What follows is a table of electronic permittivity and mean nearest-neighbour distance for 6 crystals of four elements, computed with PBE in VASP 6.6.1.

| crystal | electronic relative permittivity | mean nearest-neighbour distance (Å) |
|---|---|---|
| Zn2BeTeS2 (Imm2) | 6.7 | 2.328 |
| Sr2TiPbO6 (Fm-3m) | 5.7 | 2.168 |
| LiSn2SbO6 (R3) | 5.4 | 2.094 |
| SrMgTi2O6 (I4mm) | 4.3 | 1.943 |
| Ba2CaTeO6 (I4/m) | 3.9 | 2.175 |
| Li2HIO (Pnma) | 2.8 | 1.712 |

As a rough guide, the crystals whose electronic permittivity is higher are mostly also the ones whose mean nearest-neighbour distance is larger. The tendency does not hold for LiSn2SbO6 and Ba2CaTeO6. Although LiSn2SbO6 has a higher electronic permittivity (5.4 against 3.9), its mean nearest-neighbour distance (2.094 Å) is smaller than that of Ba2CaTeO6 (2.175 Å). Zn2BeTeS2 has the largest mean nearest-neighbour distance in the table, at 2.328 Å. The smallest mean nearest-neighbour distance belongs to Li2HIO, at 1.712 Å.